Mean nearest-neighbour distance and density for crystals that contain selenium

The table gives mean nearest-neighbour distance and density for 8 crystals that contain selenium, calculated with PBE+D3(BJ) in VASP 6.6.1.

```
crystal     structure  mean nearest-neighbour distance (Å)  density (g/cm³)
Lu2SeS2         P-3m1                                 2.55              5.4
V4Te3Se2S3       P3m1                                 2.49              5.9
Pt2Sn2SeS7         Cm                                 2.46              6.1
HfTaVSe6         P3m1                                 2.58              7.6
RhSe2            Pa-3                                 2.50              8.0
Pt2SnSe6          R-3                                 2.55              8.4
TaReSe2S2        P3m1                                 2.47              8.5
PdPtTe2SeS         Pm                                 2.54              8.8
```

At the top of the range in mean nearest-neighbour distance stands HfTaVSe6, with 2.58 Å. At the bottom stands Pt2Sn2SeS7, with 2.46 Å. The density and the mean nearest-neighbour distance show no obvious connection here.